## Exercise: surface energy and mean nearest-neighbour distance for a set of films with (001) faces

Here 15 films with (001) faces are set out with their surface energy and mean nearest-neighbour distance. None of these figures is measured: each was computed with rigid-ion Morse in LAMMPS.

```
crystal,crystal structure,film,surface energy (J/m²),mean nearest-neighbour distance (Å)
MgTiO3(001),C2/m,5.9 Å,1.1,1.889
ZnSnO3(001),C2/m,11.8 Å,1.1,1.957
TiO2(001),rutile,4.4 Å,2.4,1.810
CaTiO3(001),Pnma,10.7 Å,1.7,1.993
MgGeO3(001),C2/m,17.2 Å,1.3,1.769
MgO(001),rock salt,12.6 Å,1.1,2.116
SnO2(001),P4_2/mnm,4.8 Å,2.7,1.940
ZrTiO4(001),P2/c,7.6 Å,1.4,1.936
ZrO2(001),P4_2/mnm,6.5 Å,2.9,2.027
MgZr2O5(001),Cmcm,15.6 Å,2.5,2.022
GeO2(001),Pbcn,7.2 Å,2.0,1.813
MgSiO3(001),Pnma,4.8 Å,1.8,1.777
Ba2SnO4(001),I4/mmm,13.4 Å,0.6,2.269
ZnGeO3(001),Pnma,10.0 Å,1.9,1.886
ZrGeO4(001),I4_1/a,8.0 Å,1.5,1.806
```

Looking down the mean nearest-neighbour distance column, the values run from 1.769 Å for MgGeO3(001) up to 2.269 Å for Ba2SnO4(001). The surface energy does not follow the mean nearest-neighbour distance in any obvious way here. Although ZnSnO3(001) and SnO2(001) share practically the same mean nearest-neighbour distance (1.957 Å, 1.940 Å), their surface energies of 1.1 J/m² and 2.7 J/m² are clearly apart.